This table lists the estimated Vickers hardness, volume per atom and density of 13 crystals of space group Cm, calculated with PET-OMat-S in UPET 0.3.1.

```
crystal         estimated Vickers hardness (GPa)  volume per atom (Å³)  density (g/cm³)
Al4As2PN                                     7.4                  18.9            3.323
AlIn2BP4                                     6.0                  20.8            3.913
Si5Ge8Sn3                                    6.0                  24.6            4.542
Si8GeSn2C                                    5.9                  22.3            3.396
AlGa5As6                                     5.9                  23.8            4.802
Si3Ge3Sn2                                    5.4                  25.2            4.441
Al2InB3Sb3As3                                4.7                  22.0            4.968
AlGaIn3As4P                                  4.6                  26.4            4.849
Al5Ga6InSb9As3                               4.4                  28.9            4.764
Al3InSb3As                                   3.9                  29.8            4.428
AlGa2InSb4                                   3.6                  31.6            5.044
AlGaIn2Sb4                                   3.3                  33.2            5.079
AlIn4Sb5                                     2.9                  35.2            5.171
```

Across the table, the volume per atom mostly falls as the estimated Vickers hardness rises, though not in every case. The tendency does not hold for Si5Ge8Sn3 and Al2InB3Sb3As3. Although the estimated Vickers hardness of Si5Ge8Sn3 is higher (6.0 GPa compared with 4.7 GPa), its volume per atom, 24.6 Å³, is larger than that of Al2InB3Sb3As3, 22.0 Å³. The 6 crystals that contain antimony have a mean estimated Vickers hardness of 3.8 GPa, compared with 5.9 GPa for the others. Of the crystals listed, Al4As2PN has the highest estimated Vickers hardness (7.4 GPa) and AlIn4Sb5 the lowest (2.9 GPa).